## Computed volume per atom and density of selected crystals of three elements

This table gives volume per atom and density for 19 crystals of three elements. None of these values are measured. They come from PBEsol calculations carried out in GPAW. The mean atomic mass in the table is not a result of the calculations. It follows directly from the formula.

```
crystal   structure  volume per atom (Å³)  density (g/cm³)  mean atomic mass (u)
LuSbAs           C2                  22.9              9.0                 123.9
Li3SbTe4      Pm-3m                  25.4              5.3                  81.6
In2CdS4        Ama2                  25.2              4.4                  67.2
MnWB2          Amm2                   9.3             11.6                  65.1
TaNbB2       P2_1/m                  11.1             11.0                  73.9
TaGa2Ni      I4/mmm                  14.5             10.9                  94.8
Co2RhMo        P3m1                  12.6             10.4                  79.2
In3As2P      C222_1                  27.1              5.4                  87.5
FeCoAs2      Pmn2_1                  12.9              8.5                  66.2
NiAsS         P2_13                  14.7              6.2                  55.2
Ba3GeS4       Pm-3m                  29.5              4.3                  76.6
Al3CoNi2      P-3m1                  11.7              6.1                  42.9
TaPt6Mo       P-6m2                  15.2             19.7                 180.9
Zr2TaC2    P6_3/mmc                  14.5              8.9                  77.5
Zr3HfS8          Pm                  19.6              5.0                  59.1
Rb2Pd3S4       Fmmm                  24.2              4.7                  68.7
VInO4        I4_1/a                  10.9              5.8                  38.3
Sr4LiMg        I422                  42.7              2.5                  63.6
RbK2Cl3        Immm                  31.7              2.4                  45.0
```

Sr4LiMg has the largest volume per atom in the table (42.7 Å³), and MnWB2 the smallest (9.3 Å³). Crystals with a higher density mostly have a smaller volume per atom, though this is a tendency and not a strict rule. Compare TaPt6Mo with VInO4. Although TaPt6Mo has the higher density (19.7 g/cm³ versus 5.8 g/cm³), its volume per atom of 15.2 Å³ is larger than the 10.9 Å³ of VInO4. Even though its atoms take up more room, TaPt6Mo ends up denser than VInO4. The reason is simply that the average atom in TaPt6Mo is heavier, at 180.9 u compared with 38.3 u. LuSbAs and Al3CoNi2 do not follow the tendency either. Although the density of LuSbAs is higher (9.0 g/cm³ versus 6.1 g/cm³), LuSbAs has a volume per atom that is larger than that of Al3CoNi2, 22.9 Å³ versus 11.7 Å³. Comparing LuSbAs with Al3CoNi2, the heavier atoms of LuSbAs (123.9 u on average, against 42.9 u) explain why it is denser despite its larger volume per atom. Of the crystals in the table, 3 contain cobalt. Their mean volume per atom is 12.4 Å³, while the others average 21.2 Å³.